Below are the mean nearest-neighbour distance and surface energy of 10 films with (110) faces, all calculated in LAMMPS at the EAM level.

```json
[
  {"crystal": "TiTa(110)", "crystal structure": "CsCl type", "film": "4.6 Å", "mean nearest-neighbour distance (Å)": 2.82, "surface energy (J/m²)": 1.598},
  {"crystal": "Al(110)", "crystal structure": "fcc", "film": "5.7 Å", "mean nearest-neighbour distance (Å)": 2.80, "surface energy (J/m²)": 1.036},
  {"crystal": "WMo(110)", "crystal structure": "CsCl type", "film": "17.8 Å", "mean nearest-neighbour distance (Å)": 2.73, "surface energy (J/m²)": 2.388},
  {"crystal": "W(110)", "crystal structure": "bcc", "film": "6.7 Å", "mean nearest-neighbour distance (Å)": 2.68, "surface energy (J/m²)": 2.312},
  {"crystal": "Nb(110)", "crystal structure": "bcc", "film": "4.7 Å", "mean nearest-neighbour distance (Å)": 2.67, "surface energy (J/m²)": 1.956},
  {"crystal": "Pd(110)", "crystal structure": "fcc", "film": "7.0 Å", "mean nearest-neighbour distance (Å)": 2.64, "surface energy (J/m²)": 1.480},
  {"crystal": "CoNi2Pt3(110)", "crystal structure": "P4/mmm", "film": "5.7 Å", "mean nearest-neighbour distance (Å)": 2.56, "surface energy (J/m²)": 2.498},
  {"crystal": "FeNi(110)", "crystal structure": "P4/mmm", "film": "10.7 Å", "mean nearest-neighbour distance (Å)": 2.50, "surface energy (J/m²)": 1.697},
  {"crystal": "Fe(110)", "crystal structure": "bcc", "film": "22.0 Å", "mean nearest-neighbour distance (Å)": 2.48, "surface energy (J/m²)": 1.430},
  {"crystal": "FeCo(110)", "crystal structure": "CsCl type", "film": "5.9 Å", "mean nearest-neighbour distance (Å)": 2.43, "surface energy (J/m²)": 1.757}
]
```

The surface energy does not follow the mean nearest-neighbour distance in any clear way here.